The table lists the calculated density of states near the Fermi level and outward shift of the neighbours of 7 magnesium vacancies. All values were obtained with PBE in VASP 6.6.1.

| crystal | crystal structure | defect | DOS within 0.4 eV of the Fermi level (states/eV per atom) | mean outward shift of neighbours (Å) |
|---|---|---|---|---|
| CaMg4Hf | P-6m2 | Mg vacancy (site 2 of 3), cell of 35 atoms | 0.969 | -0.10 |
| LiMg | Amm2 | Mg vacancy, −1.5% biaxial strain in the (10-10) plane, cell of 31 atoms | 0.450 | -0.03 |
| Mg14ZnAl | Amm2 | Mg vacancy (site 3 of 7), cell of 31 atoms | 0.419 | -0.04 |
| Mg5In | P-62m | Mg vacancy (next to 3 In and 9 Mg), cell of 35 atoms | 0.380 | -0.04 |
| Mg3FeB8 | Cmmm | Mg vacancy (site 2 of 2), cell of 23 atoms | 0.342 | -0.01 |
| MgAg2 | C2/m | Mg vacancy, cell of 35 atoms | 0.325 | -0.03 |
| MgBe4Au3 | R3 | Mg vacancy, cell of 31 atoms | 0.238 | -0.12 |

The density of states near the Fermi level ranges from 0.238 states/eV per atom for the Mg vacancy in MgBe4Au3 to 0.969 states/eV per atom for the Mg vacancy in CaMg4Hf. The table shows no clear relation between the outward shift of the neighbours and the density of states near the Fermi level.